### Defect formation energy, outward shift of the neighbours and maximum shift of a host atom for oxygen vacancies in crystals that contain oxygen

The table lists defect formation energy, outward shift of the neighbours and maximum shift of a host atom for 9 oxygen vacancies in crystals that contain oxygen. I calculated all values with MACE-MPA-0 in MACE.

```
crystal	crystal structure	defect	defect formation energy (eV)	mean outward shift of neighbours (Å)	max. shift of a host atom (Å)
Ba2ZrNbO6	P4/mmm	O vacancy (next to 1 Nb and 1 Zr), cell of 29 atoms	6.31	-0.028	0.09
BaTiO3	P6_3/mmc	O vacancy (site 2 of 2), cell of 29 atoms	4.63	0.165	0.21
KTaO3	cubic perovskite	O vacancy, cell of 39 atoms	5.41	0.094	0.09
ZrTi2Pb3O9	P4mm	O vacancy (site 6 of 6), cell of 29 atoms	5.29	0.286	0.29
SiGeO4	Cmmm	O vacancy (next to 1 Ge and 2 Si), −1.5% biaxial strain in the (001) plane, cell of 23 atoms	4.84	-0.171	0.73
BaSrNb2O6	P4/mmm	O vacancy (site 3 of 3), cell of 29 atoms	5.72	-0.026	0.04
SrLi2Nb2O7	Cmcm	O vacancy (site 2 of 4), cell of 23 atoms	5.09	0.083	0.62
ZrHf3O8	P2/m	O vacancy (site 4 of 4), cell of 23 atoms	6.21	0.132	0.18
Mg2Zn3O5	Imm2	O vacancy (site 2 of 3), cell of 29 atoms	5.30	-0.147	0.31
```

Where the defect formation energy is higher, the maximum shift of a host atom is mostly smaller. The O vacancy in SrLi2Nb2O7 and the O vacancy in BaTiO3 go against this. The O vacancy in SrLi2Nb2O7 has the higher defect formation energy (5.09 eV against 4.63 eV), yet its maximum shift of a host atom is larger: 0.62 Å against 0.21 Å.

I treat the defects as neutral and take the pure elements as the source and sink of atoms.